Using r2SCAN in VASP, band gap and mean nearest-neighbour distance were calculated for 16 crystals of space group R3m that contain oxygen, and the table gives the results. The column of mean atomic mass follows from the formula alone.

<table>
<tr><th>crystal</th><th>band gap (eV)</th><th>mean nearest-neighbour distance (Å)</th><th>mean atomic mass (u)</th></tr>
<tr><td>HgO</td><td>0.000</td><td>2.2315</td><td>108.3</td></tr>
<tr><td>HgSiSnO</td><td>0.000</td><td>2.2283</td><td>90.8</td></tr>
<tr><td>Lu2O3</td><td>3.155</td><td>2.1659</td><td>79.6</td></tr>
<tr><td>BaPbO3</td><td>0.000</td><td>2.3251</td><td>78.5</td></tr>
<tr><td>ZrNbPb2O6</td><td>0.000</td><td>2.1358</td><td>69.5</td></tr>
<tr><td>ZrHf2V2O10</td><td>0.000</td><td>2.0867</td><td>47.3</td></tr>
<tr><td>LaAlO3</td><td>3.921</td><td>1.9633</td><td>42.8</td></tr>
<tr><td>BaSrTi2O6</td><td>2.480</td><td>2.0744</td><td>41.7</td></tr>
<tr><td>MgSnO3</td><td>1.695</td><td>1.9914</td><td>38.2</td></tr>
<tr><td>SrTiO3</td><td>2.294</td><td>2.0948</td><td>36.7</td></tr>
<tr><td>Sr3VPO8</td><td>4.186</td><td>1.8234</td><td>36.4</td></tr>
<tr><td>TiCuO2</td><td>0.000</td><td>2.1100</td><td>35.9</td></tr>
<tr><td>ScZnGaO4</td><td>2.885</td><td>1.9687</td><td>34.9</td></tr>
<tr><td>InGe3H3O6</td><td>2.489</td><td>1.4075</td><td>33.2</td></tr>
<tr><td>NaTiO2</td><td>0.000</td><td>2.1299</td><td>25.7</td></tr>
<tr><td>KHO</td><td>4.185</td><td>1.4918</td><td>18.7</td></tr>
</table>

SrTiO3 and TiCuO2 have nearly the same mean nearest-neighbour distance, 2.0948 Å and 2.1100 Å, yet clearly different values of band gap: 2.294 eV and 0.000 eV. In most cases, the band gap is smaller where the mean nearest-neighbour distance is larger.

Lu2O3 runs against this: its mean nearest-neighbour distance is larger than that of ZrHf2V2O10 (2.1659 Å against 2.0867 Å), yet its band gap, 3.155 eV, is larger than the 0.000 eV of ZrHf2V2O10. Likewise, LaAlO3 has a larger mean nearest-neighbour distance than InGe3H3O6 (1.9633 Å vs. 1.4075 Å), and still the band gap of LaAlO3, 3.921 eV, is larger than that of InGe3H3O6, 2.489 eV. A mean band gap of 2.987 eV belongs to the 3 crystals that contain strontium. For the remaining crystals it is 1.410 eV.